Density of states near the Fermi level and work function across a set of films with (001) faces

These 7 films with (001) faces are listed with their density of states near the Fermi level and work function, which we calculated with r2SCAN in GPAW 26.7.0. Structure relaxation was done first, with LDA, and the values here build on those structures.

| crystal | crystal structure | film | DOS within 0.2 eV of the Fermi level (states/eV per atom) | work function (eV) |
|---|---|---|---|---|
| TiSiGe(001) | C2/c | 10.7 Å | 0.566 | 3.88 |
| TiAl2(001) | – | 12 Å, Al at the surface | 0.417 | 4.34 |
| HfGe2(001) | Cmcm | 9.3 Å | 0.339 | 4.30 |
| Al5Cu(001) | – | 13 Å, Al at the surface | 0.345 | 4.18 |
| NbSi2(001) | I4/mmm | 8.2 Å | 0.341 | 4.18 |
| Ru(001) | fcc | 9.4 Å | 1.393 | 4.87 |
| Ti2Al3Ge(001) | – | 12 Å, Ge at the surface | 0.475 | 3.84 |

The work function spans from Ti2Al3Ge(001), at 3.84 eV, to Ru(001), at 4.87 eV. In this table, work function and density of states near the Fermi level show no clear relation. The mean work function is 4.01 eV for the 3 crystals that contain germanium and 4.39 eV for all the others.